Computed formation energies for a set of crystals that contain cadmium

For 14 crystals that contain cadmium, the table reports formation energies as obtained from calculations with LDA. These calculations were carried out in VASP. The mean atomic mass is not a calculated result. It follows directly from the chemical formula.

| crystal | structure | formation energy (eV/atom) | mean atomic mass (u) |
|---|---|---|---|
| ScInCdO4 | R3m | -2.3872 | 48.0 |
| CdFeF4 | P4/mmm | -2.1016 | 40.7 |
| CdCuW2O8 | P2 | -2.0137 | 56.0 |
| Zn5Cd3O8 | Amm2 | -1.5020 | 49.5 |
| Cd4TeO7 | F-43m | -1.1233 | 57.4 |
| Mg3Zn4CdS8 | Pm | -1.0819 | 44.0 |
| MnCd2NiO4 | P3m1 | -1.0139 | 50.3 |
| Zn8Cd2TeSe4S5 | Pm | -0.6836 | 67.6 |
| CaCdPb | P-62m | -0.4777 | 119.9 |
| CdSn5Se6 | Cmm2 | -0.2945 | 98.3 |
| Be2Cd2HgTe5 | R3m | -0.2236 | 108.1 |
| NaCd4P3 | R-3m | -0.1368 | 70.7 |
| Mg3Al2Cd2 | Cm | -0.0037 | 50.2 |
| CdNi | WC type | 0.1769 | 85.6 |

CdNi shows the highest formation energy in the table, with 0.1769 eV/atom. ScInCdO4 lies at the other end, with -2.3872 eV/atom. Where the formation energy is higher, the mean atomic mass is usually higher as well. The trend does not hold for Mg3Al2Cd2 relative to Zn8Cd2TeSe4S5. The formation energy is higher for Mg3Al2Cd2 (-0.0037 eV/atom) than for Zn8Cd2TeSe4S5 (-0.6836 eV/atom). The mean atomic mass of Mg3Al2Cd2 (50.2 u) is nonetheless lower than that of Zn8Cd2TeSe4S5 (67.6 u). The 5 crystals that contain oxygen have a mean formation energy of -1.6080 eV/atom. The remaining crystals average -0.5363 eV/atom.